The table below lists the formation energy and density of 18 crystals that contain silicon, as calculated with PBEsol in GPAW.

```
crystal           structure  formation energy (eV/atom)  density (g/cm³)
Ni3PdPt2SiGe2            Pm                       -0.49            11.77
Ti3Ta3Si2C4            P3m1                       -0.78             8.95
WMoSi3Ge                 Pm                       -0.42             8.80
NbWSi3Ge                 Pm                       -0.43             8.40
LaIrSi3                I4mm                       -0.90             7.74
HfSiC2                  R3m                        0.01             7.33
PdSiAs         half-Heusler                       -0.17             6.65
ZrSiGe2                Pmm2                        0.15             5.63
Ti3TaSi8               Pmm2                       -0.59             5.38
Si3Ge4Sn3                Cm                        0.08             4.87
HfSi4GeN8                Pm                       -0.96             4.79
ZrTi3Si4               Pmm2                       -0.59             4.73
Si5Ge3SnC3               Pm                        0.29             4.67
Cs2SiP2                Ibam                       -0.53             3.68
TiSi5C6                P3m1                       -0.18             3.34
CsKSiF6               F-43m                       -3.15             3.32
Si2C                     Cm                        0.25             2.90
Na6SiS                P-6m2                       -0.27             1.65
```

The formation energy ranges from -3.15 eV/atom for CsKSiF6 to 0.29 eV/atom for Si5Ge3SnC3. Knowing the formation energy of a crystal in this table tells us little about its density.